## Crystals of space group P3m1: calculated band gaps

Here we compare 9 crystals of space group P3m1 in terms of their band gaps. The values were computed with B3PW91, using PySCF. Before these calculations, all structures were relaxed with PBE+D3(BJ). The mean atomic mass is not a result of the calculations. It follows directly from the chemical formula.

| crystal | band gap (eV) | mean atomic mass (u) |
|---|---|---|
| LaInTe3 | 1.4 | 127.3 |
| LaGaTe3 | 1.0 | 118.3 |
| LaScTe3 | 2.0 | 113.3 |
| LaAlTe3 | 1.4 | 109.7 |
| Cd2AsI | 0.8 | 106.7 |
| SnPbP2 | 1.3 | 97.0 |
| In2Se2S | 1.0 | 83.9 |
| AlGaTeSe | 1.8 | 75.8 |
| SiPbP2 | 1.1 | 74.3 |

Of the crystals in the table, LaScTe3 has the largest band gap, at 2.0 eV, and Cd2AsI the smallest, at 0.8 eV. Knowing the band gap of a crystal here tells us little about its mean atomic mass, since the two do not appear to be related in any clear way. Along LaAlTe3 1.4 eV, LaGaTe3 1.0 eV, LaInTe3 1.4 eV, in which one element descends its group of the periodic table, the band gap moves up and down rather than in one direction. The 5 crystals that contain tellurium have a mean band gap of 1.5 eV, the others one of 1.1 eV.